Comparing surface energy, work function, net spin moment per atom and mean nearest-neighbour distance among films with (100) faces that contain nickel

For 9 films with (100) faces that contain nickel, the surface energy, work function, net spin moment per atom and mean nearest-neighbour distance were computed with PBEsol. The program used was VASP. The table summarises the results.

```json
[
  {"crystal": "CoNi2(100)", "crystal structure": "C2/m", "film": "18.0 Å", "surface energy (J/m²)": 2.5, "work function (eV)": 5.2, "net moment per atom (μB)": 1.0, "mean nearest-neighbour distance (Å)": 2.421},
  {"crystal": "NdNi2Si2(100)", "crystal structure": "I4/mmm", "film": "4.0 Å", "surface energy (J/m²)": 1.7, "work function (eV)": 4.0, "net moment per atom (μB)": 0.7, "mean nearest-neighbour distance (Å)": 2.346},
  {"crystal": "NaNiO2(100)", "crystal structure": "C2/m", "film": "10.1 Å", "surface energy (J/m²)": 1.0, "work function (eV)": 5.2, "net moment per atom (μB)": 0.3, "mean nearest-neighbour distance (Å)": 1.970},
  {"crystal": "Fe3Ni2Pt(100)", "crystal structure": "C2/m", "film": "3.8 Å", "surface energy (J/m²)": 2.6, "work function (eV)": 4.3, "net moment per atom (μB)": 1.7, "mean nearest-neighbour distance (Å)": 2.381},
  {"crystal": "Fe2Ni5(100)", "crystal structure": "C2/m", "film": "10.0 Å", "surface energy (J/m²)": 2.6, "work function (eV)": 4.9, "net moment per atom (μB)": 1.2, "mean nearest-neighbour distance (Å)": 2.407},
  {"crystal": "Ni2Cu3(100)", "crystal structure": "C2/m", "film": "3.6 Å", "surface energy (J/m²)": 2.2, "work function (eV)": 4.8, "net moment per atom (μB)": 0.2, "mean nearest-neighbour distance (Å)": 2.378},
  {"crystal": "Co4Ni(100)", "crystal structure": "C2/m", "film": "7.1 Å", "surface energy (J/m²)": 2.8, "work function (eV)": 4.6, "net moment per atom (μB)": 1.5, "mean nearest-neighbour distance (Å)": 2.376},
  {"crystal": "MnGaNi2(100)", "crystal structure": "I4/mmm", "film": "5.6 Å", "surface energy (J/m²)": 2.1, "work function (eV)": 4.5, "net moment per atom (μB)": 1.1, "mean nearest-neighbour distance (Å)": 2.440},
  {"crystal": "Ni3Pd2(100)", "crystal structure": "C2/m", "film": "3.7 Å", "surface energy (J/m²)": 2.2, "work function (eV)": 5.0, "net moment per atom (μB)": 0.6, "mean nearest-neighbour distance (Å)": 2.465}
]
```

The table suggests a connection between net spin moment per atom and surface energy. Crystals with a larger net spin moment per atom usually show a higher surface energy as well. Not every crystal fits this picture. For NdNi2Si2(100) the net spin moment per atom is 0.7 μB, which is larger than the 0.2 μB of Ni2Cu3(100), but for Ni2Cu3(100) the surface energy is 2.2 J/m², and that of NdNi2Si2(100), 1.7 J/m², is lower. The surface energy ranges from 1.0 J/m² for NaNiO2(100) to 2.8 J/m² for Co4Ni(100).